## Results for crystals of space group Imm2: formation energy, minimum direct gap, effective electron mass and volume per atom

Below are 9 crystals of space group Imm2 with their formation energy, minimum direct gap, effective electron mass and volume per atom, each calculated in VASP 6.6.1 using PBEsol.

```
crystal,formation energy (eV/atom),minimum direct gap (eV),electron mass (mₑ),volume per atom (Å³)
Mg2Sn3O5,-1.7554,1.8,0.62,16.22
RbLaPdO3,-1.9216,0.9,0.48,15.62
Mg2SiH2O5,-2.3350,4.6,0.46,11.57
In2B3N5,-0.3640,1.3,0.38,8.90
Li2GeSe3,-0.7460,0.7,0.33,23.17
BaCaSn2O6,-2.2995,1.8,0.33,13.43
Hf2SiPbO8,-2.6185,1.0,0.28,11.58
Hg2PbTe2Se,-0.1386,0.5,0.19,36.11
MgCd4Te3Se2,-0.5273,0.8,0.08,31.56
```

The volume per atom ranges from 8.90 Å³ for In2B3N5 to 36.11 Å³ for Hg2PbTe2Se. A larger volume per atom mostly comes with a smaller minimum direct gap. Exceptions exist, among them Mg2Sn3O5 and Hf2SiPbO8. The volume per atom of Mg2Sn3O5 is larger (16.22 Å³ versus 11.58 Å³), while its minimum direct gap is larger (1.8 eV versus 1.0 eV). Of the crystals listed, 3 contain selenium. Their mean volume per atom is 30.28 Å³, that of the others 12.89 Å³. The crystals Mg2SiH2O5 and Hf2SiPbO8 have nearly the same volume per atom, 11.57 Å³ and 11.58 Å³, but clearly different minimum direct gaps, 4.6 eV and 1.0 eV.

Some of these crystals exist only on paper. Whether each can be made lies outside what these calculations show.